## Crystals of space group Pm-3: calculated mean nearest-neighbour distance and formation energy

We calculated mean nearest-neighbour distance and formation energy for 10 crystals of space group Pm-3. The method was MACE-MPA-0, and the program was MACE. No calculation was needed for the mean atomic mass. The formula gives it.

| crystal | mean nearest-neighbour distance (Å) | mean atomic mass (u) | formation energy (eV/atom) |
|---|---|---|---|
| V6NiSi | 2.39 | 49.05 | −0.30 |
| V6PdSi | 2.40 | 55.02 | −0.30 |
| V6PtSi | 2.41 | 66.10 | −0.43 |
| Ti6AgIr | 2.54 | 73.41 | −0.26 |
| Cr6GaPb | 2.21 | 73.61 | 0.31 |
| Nb6GaSn | 2.67 | 93.23 | −0.19 |
| CuPtMo6 | 2.53 | 104.29 | 0.01 |
| Nb6GaPb | 2.67 | 104.29 | −0.05 |
| Nb6InPb | 2.74 | 109.93 | 0.04 |
| Ta6AlPt | 2.62 | 163.47 | −0.30 |

The mean nearest-neighbour distance ranges from 2.21 Å for Cr6GaPb to 2.74 Å for Nb6InPb. Crystals with a larger mean nearest-neighbour distance mostly have a higher mean atomic mass as well.

The tendency does not hold for V6PdSi and Cr6GaPb. V6PdSi has a larger mean nearest-neighbour distance (2.40 Å vs. 2.21 Å). Its mean atomic mass is nonetheless lower (55.02 u vs. 73.61 u). The mean nearest-neighbour distance increases steadily along V6NiSi 2.39 Å, V6PdSi 2.40 Å, V6PtSi 2.41 Å. Only one element changes, going down its group.